Calculations with PBEsol in Quantum ESPRESSO provided the band gap and formation energy of the 6 crystals of space group C2/c that contain gold collected in the following table. Unlike the other quantities, the mean atomic mass is determined by the formula alone and was not calculated.

| crystal | mean atomic mass (u) | band gap (eV) | formation energy (eV/atom) |
|---|---|---|---|
| AlAuO3 | 54.4 | 1.272 | −1.38 |
| GaAuO3 | 62.9 | 1.244 | −0.89 |
| LiAuO2 | 59.0 | 1.244 | −0.91 |
| Au2GeO2 | 99.7 | 0.805 | −0.40 |
| CuAu2 | 152.5 | 0.000 | −0.02 |
| AuPt3 | 195.6 | 0.000 | 0.05 |

The sequence of the crystals is identical whether they are ordered by formation energy or by mean atomic mass. Among the crystals in the table, AuPt3 has the highest formation energy, at 0.05 eV/atom, and AlAuO3 has the lowest formation energy, at −1.38 eV/atom. With PBEsol, computed band gaps tend to fall below those obtained by measurement.